### Table of density and band gap, crystals that contain oxygen

The table below lists the density and band gap of 10 crystals that contain oxygen, calculated with HSE06 in the unnamed code.

```
crystal    structure  density (g/cm³)  band gap (eV)
GaInO3      P6_3/mmc              6.7           3.31
Ba2IrO4       I4/mmm              8.3           0.00
BaSr3Sb2O       I4mm              4.9           1.37
Ge2As2O       Cmc2_1              4.7           1.50
Al4CN2O        I-42m              3.2           3.01
YTaO4         Cmc2_1              7.0           5.20
SnPbO3           R3m              9.0           2.63
PbZrO3           R3m              7.8           4.21
Sr2ScRuO6      Fm-3m              5.5           1.85
MgV2O6          C2/m              3.1           4.26
```

No clear relation between the density and the band gap is apparent in this table. The highest density in the table belongs to SnPbO3, at 9.0 g/cm³. The lowest belongs to MgV2O6, at 3.1 g/cm³.